## Maximum gap near the Fermi level, substitution energy, change in volume per atom and distance to the site's neighbours of point defects in crystals that contain calcium: Calculated Values

This table covers 13 point defects in crystals that contain calcium. Their maximum gap near the Fermi level, substitution energy, change in volume per atom and distance to the site's neighbours come from r2SCAN calculations run in VASP.

| crystal | crystal structure | defect | max. gap near the Fermi level (eV) | substitution energy (eV) | change in volume (%) | mean distance to neighbours (Å) |
|---|---|---|---|---|---|---|
| Ca3GeO | Pm-3m | P-doped, cell of 40 atoms | 0.29 | 6.3 | 5.24 | 2.5495 |
| Ca3CdO4 | Cmmm | Cl-doped, cell of 32 atoms | 2.83 | 4.1 | 5.16 | 2.6369 |
| CaCN2 | R-3m | Ga-doped, cell of 32 atoms | 3.39 | 4.5 | 2.89 | 1.7150 |
| Ca5P8 | C2/m | K-doped, cell of 26 atoms | 1.45 | 2.9 | 1.99 | 3.1854 |
| CaZn2P2 | P-3m1 | Ge-doped, cell of 30 atoms | 0.84 | 1.9 | 0.71 | 2.4774 |
| CaLaAlO4 | I4mm | Ge-doped, cell of 35 atoms | 3.43 | 6.1 | 0.57 | 1.8630 |
| SrCaTi2O6 | I-42m | Pb-doped, cell of 40 atoms | 2.53 | 4.7 | 0.32 | 2.7724 |
| CaSe | rock salt | Cu-doped, cell of 32 atoms | 2.38 | 5.9 | −0.29 | 2.8440 |
| CaMg2Bi2 | P-3m1 | Sb-doped, cell of 30 atoms | 1.11 | −0.4 | −0.45 | 3.0603 |
| CaMgF4 | P4/mmm | Sc-doped, cell of 24 atoms | 6.99 | 1.8 | −1.58 | 2.2550 |
| SrCaOsH6 | F-43m | Co-doped, cell of 36 atoms | 1.80 | 1.3 | −1.97 | 1.6025 |
| CaH2CClO3 | C2/m | Mg-doped, cell of 32 atoms | 3.81 | 2.2 | −3.32 | 2.3288 |
| Ca2Br3Cl | Pm | Cu-doped, cell of 24 atoms | 3.71 | 6.4 | −3.64 | 2.6232 |

Cu-doped Ca2Br3Cl has the highest substitution energy, 6.4 eV, while Sb-doped CaMg2Bi2 has the lowest, −0.4 eV. No clear link between the change in volume per atom and the substitution energy appears in these data.

The energies describe neutral defects, with atoms exchanged with the pure elements.